### Point defects in crystals that contain titanium: distance to the site's neighbours and substitution energy

The distance to the site's neighbours and substitution energy shown for these 8 point defects in crystals that contain titanium come from r2SCAN+D3(BJ) calculations run in the unnamed plane-wave code.

```
crystal     crystal structure                      defect  mean distance to neighbours (Å)  substitution energy (eV)
Ti                     P6/mmm  Sc-doped, cell of 36 atoms                             2.99                      0.27
TiTe2               CdI2 type  Al-doped, cell of 27 atoms                             2.76                      1.74
Zr2TiSe4S2               P3m1  Ta-doped, cell of 36 atoms                             2.59                      1.91
TiS3                   P2_1/m   P-doped, cell of 32 atoms                             2.58                      2.40
ZrHfTiS6                 P3m1   P-doped, cell of 36 atoms                             2.57                      2.95
TiNbB2                   Amm2  Mg-doped, cell of 28 atoms                             2.46                      2.73
CaTiO3                   Pnma  Bi-doped, cell of 40 atoms                             2.16                      8.67
HfTiO4                  I-4m2   V-doped, cell of 30 atoms                             1.95                      2.82
```

Crystals with a larger distance to the site's neighbours tend to have a lower substitution energy, though not in every case. P-doped ZrHfTiS6 runs against this: its distance to the site's neighbours is larger than that of Mg-doped TiNbB2 (2.57 Å against 2.46 Å), yet its substitution energy is higher (2.95 eV against 2.73 eV). The substitution energy ranges from 0.27 eV for Sc-doped Ti to 8.67 eV for Bi-doped CaTiO3.